**How point defects in crystals that contain zinc compare: maximum gap near the Fermi level, outward shift of the neighbours and maximum shift of a host atom**

Here are 8 point defects in crystals that contain zinc with their maximum gap near the Fermi level, outward shift of the neighbours and maximum shift of a host atom. None of these numbers were measured. They come from PBEsol calculations run in the unnamed plane-wave code.

\begin{tabular}{lrrrrr}
\hline
crystal & crystal structure & defect & max. gap near the Fermi level (eV) & mean outward shift of neighbours (Å) & max. shift of a host atom (Å) \\
\hline
MgZnHgTe3 & P3m1 & Hg-on-Zn antisite, cell of 24 atoms & 0.260 & 0.133 & 0.137 \\
Mg2ZnO3 & P-3m1 & O vacancy (next to 3 Mg and 3 Zn), cell of 23 atoms & 1.919 & -0.040 & 0.138 \\
ZnGeO3 & R-3 & Zn vacancy, cell of 39 atoms & 2.547 & 0.062 & 0.180 \\
ZnHgSeS & P3m1 & Hg vacancy (next to 3 S and 1 Se), cell of 31 atoms & 0.404 & -0.241 & 0.272 \\
ZnS & zinc blende & S vacancy, cell of 31 atoms & 2.246 & -0.323 & 0.323 \\
ZnSiN2 & R3m & Zn-on-N antisite (next to 3 Si and 1 Zn), cell of 28 atoms & 0.564 & 0.271 & 0.413 \\
MgZn6Te2Se5 & R3m & Se vacancy (site 4 of 5), cell of 41 atoms & 0.443 & -0.036 & 0.849 \\
ZnCd2TeSe2 & Cm & Se vacancy (next to 1 Cd and 3 Zn), cell of 35 atoms & 0.777 & 0.042 & 1.124 \\
\hline
\end{tabular}

The maximum gap near the Fermi level and the maximum shift of a host atom vary here without a clear connection. At the top for maximum shift of a host atom stands the Se vacancy in ZnCd2TeSe2, with 1.124 Å. At the bottom stands the Hg-on-Zn antisite in MgZnHgTe3, with 0.137 Å.